## Ionisation energy, mean nearest-neighbour distance, electron affinity and surface energy for films that contain mercury: calculated values

We computed ionisation energy, mean nearest-neighbour distance, electron affinity and surface energy with PBEsol in Quantum ESPRESSO 7.5 for 10 films that contain mercury, and the table gives the results.

```
crystal            crystal structure   film  ionisation energy (eV)  mean nearest-neighbour distance (Å)  electron affinity (eV)  surface energy (J/m²)
Hg2TeS(11-20)                    R3m  4.4 Å                     5.3                               2.5452                    4.01                    0.1
Cu2HgI4(101)                   I-42m  5.4 Å                     5.3                               2.5297                    3.91                    0.1
Hg3Te2Se(100)                  I-4m2  6.8 Å                     4.9                               2.7072                    4.40                    0.2
Hg5Se2S3(11-20)                  R3m  6.4 Å                     5.6                               2.5126                    4.58                    0.2
Cd3Hg2Te5(100)                 I-4m2  6.9 Å                     5.0                               2.7787                    4.02                    0.2
ZnCdHgSe3(11-20)                P3m1  8.4 Å                     5.6                               2.5021                    4.45                    0.3
Cd2HgTe2Se(11-20)               P3m1  6.7 Å                     5.2                               2.6885                    4.07                    0.3
HgS(10-10)                    P6_3mc  7.2 Å                     5.0                               2.3871                    4.70                    0.3
CdHg2S3(11-20)                  P3m1  6.2 Å                     5.6                               2.4798                    4.53                    0.3
Hg2P3Cl(001)                    C2/c  7.5 Å                     5.3                               2.3713                    5.23                    0.7
```

On the whole, a crystal with a larger mean nearest-neighbour distance usually has a smaller electron affinity. The tendency does not hold for Hg3Te2Se(100) compared with Cu2HgI4(101). Although the mean nearest-neighbour distance of Hg3Te2Se(100) is larger, at 2.7072 Å against 2.5297 Å, its electron affinity of 4.40 eV is larger than the 3.91 eV of Cu2HgI4(101).